Crystals of two elements: calculated net spin moment per atom, mean nearest-neighbour distance and density

Here we give the net spin moment per atom, mean nearest-neighbour distance and density for 10 crystals of two elements. These are calculated values, obtained with r2SCAN in VASP. The mean atomic mass depends only on the formula, so it is not a result of the calculations.

\begin{tabular}{lrrrrr}
\hline
crystal & structure & net moment per atom (μB) & mean nearest-neighbour distance (Å) & mean atomic mass (u) & density (g/cm³) \\
\hline
VF3 & R-3c & 0.500 & 1.94 & 27 & 3.7 \\
MnS & rock salt & 2.494 & 2.61 & 43 & 4.1 \\
FeF2 & rutile & 0.000 & 1.98 & 31 & 4.3 \\
CrSb & NiAs type & 1.549 & 2.77 & 87 & 6.8 \\
GdIn & CsCl type & 3.743 & 3.28 & 136 & 8.3 \\
Co3Cu & P-6m2 & 1.337 & 2.46 & 60 & 9.1 \\
CoNi & NiAs type & 1.236 & 2.45 & 59 & 9.2 \\
FeAg3 & Fm-3m & 0.783 & 2.77 & 95 & 9.7 \\
CoRu & CsCl type & 2.059 & 2.58 & 80 & 10.1 \\
FePt & CsCl type & 1.812 & 2.64 & 125 & 14.7 \\
\hline
\end{tabular}

Where the mean nearest-neighbour distance is larger, the mean atomic mass is usually higher too. Compare MnS and Co3Cu. The mean nearest-neighbour distance of MnS (2.61 Å) is larger than that of Co3Cu (2.46 Å), but the mean atomic mass of MnS (43 u) is lower than that of Co3Cu (60 u). MnS and FePt have nearly the same mean nearest-neighbour distance (2.61 Å and 2.64 Å), but their mean atomic mass differs clearly: 43 u against 125 u. VF3 and GdIn mark the lower and upper limits of the mean nearest-neighbour distance, with 1.94 Å and 3.28 Å respectively.